Table: surface energy, band gap, electron affinity and ionisation energy for films that contain titanium

The table below lists the surface energy, band gap, electron affinity and ionisation energy of 9 films that contain titanium, all calculated with PBE in GPAW.

```
crystal,crystal structure,film,surface energy (J/m²),band gap (eV),electron affinity (eV),ionisation energy (eV)
K2TiF6(10-10),P-3m1,5.0 Å,0.196,4.8,2.407,7.16
MgTiO3(100),C2/m,12.7 Å,0.242,3.4,4.169,7.57
HfTiO4(100),I-4m2,7.8 Å,0.641,3.0,3.860,6.85
SrTiO3(100),I4/mcm,11.1 Å,0.886,2.5,3.662,6.18
TiO2(100),Pbcn,9.2 Å,1.100,2.4,5.365,7.77
Rb2TiCl6(111),Fm-3m,5.9 Å,0.057,2.3,4.468,6.77
Ti2N2O(010),Cc,5.2 Å,1.196,1.6,4.225,5.84
TiGeO4(100),Cmmm,9.7 Å,0.613,1.0,6.417,7.44
TiCu4S4(001),I-42m,21.4 Å,0.257,1.0,4.594,5.57
```

On the whole, the band gap and the electron affinity move in opposite directions: a larger band gap tends to come with a smaller electron affinity. MgTiO3(100) and SrTiO3(100) go the other way. Although the band gap of MgTiO3(100) (3.4 eV) is larger than that of SrTiO3(100) (2.5 eV), the electron affinity of MgTiO3(100) (4.169 eV) is larger than that of SrTiO3(100) (3.662 eV). The same happens with TiO2(100) and Ti2N2O(010). Of the two, TiO2(100) has the larger band gap (2.4 eV vs. 1.6 eV), while its electron affinity (5.365 eV) is larger than that of Ti2N2O(010) (4.225 eV).